# Point defects in crystals that contain rhodium: calculated maximum shift of a host atom and defect formation energy

The values in this table were calculated, not taken from elsewhere: maximum shift of a host atom and defect formation energy for 10 point defects in crystals that contain rhodium, from PET-OMat-S runs in UPET.

| crystal | crystal structure | defect | max. shift of a host atom (Å) | defect formation energy (eV) |
|---|---|---|---|---|
| Al3Rh | Cu3Au type | Al-on-Rh antisite, cell of 32 atoms | 0.035 | 3.2 |
| Li2Ga4PtRh | R-3m | C interstitial, cell of 33 atoms | 0.616 | 3.1 |
| Fe4Co3Rh | P4/mmm | Co vacancy (site 3 of 3), cell of 31 atoms | 0.066 | 1.8 |
| TiMnRh2 | Heusler | Rh vacancy, cell of 31 atoms | 0.080 | 1.8 |
| Al3CoPtRh | P4mm | Pt-on-Co antisite, cell of 24 atoms | 0.074 | -0.6 |
| Al3Rh2Ru | P4/mmm | Al vacancy (14-fold site), cell of 23 atoms | 0.059 | 3.9 |
| ThRh3 | Cu3Au type | Th interstitial, cell of 33 atoms | 0.631 | 0.1 |
| TiRh3 | Cu3Au type | Ti vacancy, cell of 31 atoms | 0.023 | 4.6 |
| Al2CoRh | P4/mmm | Rh vacancy, cell of 31 atoms | 0.085 | 2.5 |
| Nb3Rh | Pm-3n | Rh vacancy, cell of 31 atoms | 0.011 | 4.1 |

The smallest maximum shift of a host atom belonged to the Rh vacancy in Nb3Rh (0.011 Å) and the largest maximum shift of a host atom to the Th interstitial in ThRh3 (0.631 Å). The defect formation energy and the maximum shift of a host atom tended to move in opposite directions: where the defect formation energy was higher, the maximum shift of a host atom was mostly smaller. One exception was the C interstitial in Li2Ga4PtRh: its defect formation energy was higher than that of the Pt-on-Co antisite in Al3CoPtRh (3.1 eV against -0.6 eV), yet its maximum shift of a host atom was larger (0.616 Å against 0.074 Å). All defects were treated as neutral, with energies referenced to exchanging atoms with the pure elements.